**Computed volume per atom and Debye temperature, crystals that contain niobium**

This page collects volume per atom and Debye temperature for 11 crystals that contain niobium. All values come from PET-OMat-S calculations in UPET.

| crystal | volume per atom (Å³) | elastic Debye temperature (K) |
|---|---|---|
| NbMoN2 (Pmm2) | 10.612 | 699 |
| NbCoNiRu (Pmmm) | 13.181 | 474 |
| HfNb5B4 (P4/m) | 13.101 | 585 |
| ScNbMnCo (P4mm) | 14.933 | 395 |
| NbAlC2 (P3m1) | 12.276 | 616 |
| TaNbSb2 (Imm2) | 21.552 | 294 |
| NbGaCo2 (P4/mmm) | 13.095 | 406 |
| Nb5MoN6 (P-6m2) | 10.781 | 679 |
| TiNbMo2 (Imm2) | 16.495 | 321 |
| K2NbSbO6 (P4/mmm) | 13.193 | 659 |
| HfNbO4 (Pc) | 11.535 | 487 |

At the top of the range for Debye temperature stands NbMoN2 with 699 K. At the bottom stands TaNbSb2 with 294 K. As a rule, where the Debye temperature is higher, the volume per atom is smaller. One departure is seen for K2NbSbO6, whose Debye temperature of 659 K is higher than the 406 K of NbGaCo2, while its volume per atom of 13.193 Å³ is larger than the 13.095 Å³ of NbGaCo2.